This table holds calculated values of the shear modulus, Debye temperature, density and maximum zone-centre phonon frequency without LO shift for 12 crystals of space group C2/m that contain oxygen. The calculations were done in MACE at the MACE-MPA-0 level.

| crystal | shear modulus (GPa) | elastic Debye temperature (K) | density (g/cm³) | max. phonon at Γ, no LO shift (cm⁻¹) |
|---|---|---|---|---|
| Al4GeO8 | 95 | 758.6 | 3.86 | 834.97 |
| Sc2Ga2SiO8 | 72 | 605.0 | 4.15 | 814.89 |
| Hf4TiO10 | 106 | 502.1 | 9.63 | 654.04 |
| AlInCu2O4 | 52 | 439.3 | 5.61 | 653.78 |
| ScGaCu2O4 | 49 | 445.6 | 5.16 | 647.09 |
| Zr3Hf2O10 | 90 | 507.5 | 7.80 | 646.64 |
| Mg4ZrHfO8 | 71 | 553.2 | 4.85 | 638.98 |
| KHf2TiO6 | 34 | 324.9 | 5.86 | 619.51 |
| Zr3Nb2O10 | 85 | 557.0 | 6.19 | 587.83 |
| Ba2RuSnO6 | 56 | 392.8 | 6.73 | 564.78 |
| LiAg3Rh2O6 | 37 | 331.9 | 6.80 | 525.02 |
| Li3V2SbO6 | 36 | 434.4 | 4.42 | 483.40 |

Crystals with a higher Debye temperature mostly have a higher shear modulus as well, although this is a tendency rather than a strict rule. Compare Sc2Ga2SiO8 with Hf4TiO10. Although the Debye temperature of Sc2Ga2SiO8 (605.0 K) is higher than that of Hf4TiO10 (502.1 K), the shear modulus of Sc2Ga2SiO8 (72 GPa) is lower than that of Hf4TiO10 (106 GPa).